Calculated volume per atom and density for 12 crystals that contain gallium. Method: MACE-MPA-0+D3(BJ). Code: MACE. Mean atomic mass was taken from the chemical formula. No calculation involved.

| crystal | structure | volume per atom (Å³) | mean atomic mass (u) | density (g/cm³) |
|---|---|---|---|---|
| AlGaO3 | R32 | 9.183 | 29 | 5.23 |
| Al4GaP5 | I-4m2 | 20.169 | 33 | 2.74 |
| ScGaN2 | R-3m | 10.266 | 36 | 5.77 |
| Y2AlGaO6 | R-3 | 10.658 | 37 | 5.77 |
| LuAl2GaO6 | Cm | 11.198 | 39 | 5.85 |
| Al3GaAsP3 | R3m | 20.791 | 40 | 3.18 |
| GaP | R-3m | 20.049 | 50 | 4.17 |
| Ga3InS4 | Cm | 23.356 | 57 | 4.02 |
| Ga2In2As3N | Pm | 21.928 | 76 | 5.75 |
| Ga3InTeSe3 | P3m1 | 27.020 | 86 | 5.29 |
| Ga3InTe2SeS | Cm | 27.878 | 86 | 5.14 |
| GaInTeSe | P3m1 | 29.788 | 98 | 5.45 |

Volume per atom and mean atomic mass tend to rise together here. There are exceptions. Al4GaP5 and Y2AlGaO6 go against this. Volume per atom: 20.169 Å³ for Al4GaP5, 10.658 Å³ for Y2AlGaO6. Mean atomic mass: 33 u for Al4GaP5, 37 u for Y2AlGaO6. So Al4GaP5 has the larger volume per atom but the lower mean atomic mass. Split the table. The 3 crystals that contain oxygen have a mean volume per atom of 10.346 Å³. The remaining ones have 22.361 Å³.